Bulk modulus, formation energy and shear modulus of crystals that contain zinc, calculated values

For 10 crystals that contain zinc, the bulk modulus, formation energy and shear modulus given below were calculated at the MACE-MPA-0+D3(BJ) level using MACE. The values of mean atomic mass derive from the composition, not from the calculations.

```
crystal              bulk modulus (GPa)  mean atomic mass (u)  formation energy (eV/atom)  shear modulus (GPa)
Zn5Te3Se2 (Cm)                       55                    87                     -0.4909                 21.9
Zn3Te2S (Cmc2_1)                     56                    81                     -0.5305                 20.9
MgZnCd2Se4 (Pc)                      49                    79                     -0.7584                 15.1
MgZnCd2Se4 (Cm)                      49                    79                     -0.7564                 15.0
Zn3AlGa2Tl3O12 (Cm)                 148                    56                     -1.6342                 45.2
Y2ZrZnO6 (P2_1/c)                   164                    43                     -3.2491                 74.1
ZnO (P4_2/mnm)                      118                    41                     -1.5344                 25.2
Zn2AlGa2InO8 (Cm)                   172                    39                     -2.0771                 60.0
Zn2AlGa3O8 (R-3m)                   179                    35                     -2.2013                 78.2
Mg2Zn3O5 (I-4m2)                    130                    32                     -2.0770                 41.9
```

As a rule, though not without exception, the crystals with a higher shear modulus also show a higher bulk modulus. Zn5Te3Se2 and Zn3Te2S run against this tendency. The shear modulus of Zn5Te3Se2 is higher (21.9 GPa against 20.9 GPa), yet its bulk modulus is lower (55 GPa against 56 GPa). A mean shear modulus of 54.1 GPa is found for the 6 entries that contain oxygen, as against 18.2 GPa for the others.